### Values of densities obtained for crystals of space group P-3m1 that contain arsenic

Calculations with PBE in GPAW gave the densities of 12 crystals of space group P-3m1 that contain arsenic, which are collected in the table below. The mean atomic mass given in the table was not a result of the calculations but followed from the chemical formula.

| crystal | density (g/cm³) | mean atomic mass (u) |
|---|---|---|
| Na3AsP2H18 | 1.709 | 9 |
| Na3As2PH18 | 1.990 | 11 |
| ScNb2AsS4 | 4.556 | 54 |
| Nb2AlAsS4 | 4.582 | 52 |
| Nb2GaAsS4 | 4.809 | 57 |
| As2O3 | 5.515 | 40 |
| CaCd2As2 | 5.574 | 83 |
| CeIn2As2 | 6.475 | 104 |
| VMnAs2 | 6.683 | 64 |
| NbMnAs2 | 7.323 | 74 |
| CeAg2As2 | 7.499 | 101 |
| CoNiAs2 | 7.831 | 67 |

No crystal in the table exceeded CoNiAs2 in density (7.831 g/cm³), and none fell below Na3AsP2H18 (1.709 g/cm³). The table showed a tendency for the density to be higher in crystals where the mean atomic mass was higher.

One exception was CeIn2As2, whose mean atomic mass of 104 u was higher than the 67 u of CoNiAs2, while its density, 6.475 g/cm³, was lower than that of CoNiAs2, 7.831 g/cm³. Since density is the mean atomic mass divided by the volume per atom, the larger volume per atom of CeIn2As2 (26.7 Å³, compared with 14.2 Å³ for CoNiAs2) accounted for its lower density, although its atoms were heavier.

As is usual for PBE, the volumes were expected to be slightly too large and the densities therefore slightly too low.